Calculations with r2SCAN in VASP supplied the density, band gap and effective electron mass shown below for 12 crystals of space group R-3m.

```
crystal     density (g/cm³)  band gap (eV)  electron mass (mₑ)
Rb2ZnSeSO6            4.363          4.405               0.603
KGaO2                 4.817          3.991               0.340
NaHF2                 2.252          7.872               0.623
Zn3CdO4               7.305          0.870               0.187
NaCuBr2               4.587          1.813               0.274
Mg2Al3GaO8            4.017          5.321               0.367
RbNbN2                5.860          1.099               0.502
NaRhO2                6.105          1.703               0.899
Si5GeN8               4.522          3.030               0.333
CaZn3O4               5.832          2.202               0.270
LiAgCl2               4.045          3.101               0.416
LaTlTe2               6.486          1.369               0.777
```

In this table the largest band gap belongs to NaHF2 (7.872 eV) and the smallest to Zn3CdO4 (0.870 eV). There is a general tendency for the band gap to be smaller in crystals with a higher density. The tendency does not hold for KGaO2 and Si5GeN8. With a density of 4.817 g/cm³, KGaO2 exceeds Si5GeN8 (4.522 g/cm³), while its band gap of 3.991 eV is larger than the 3.030 eV of Si5GeN8.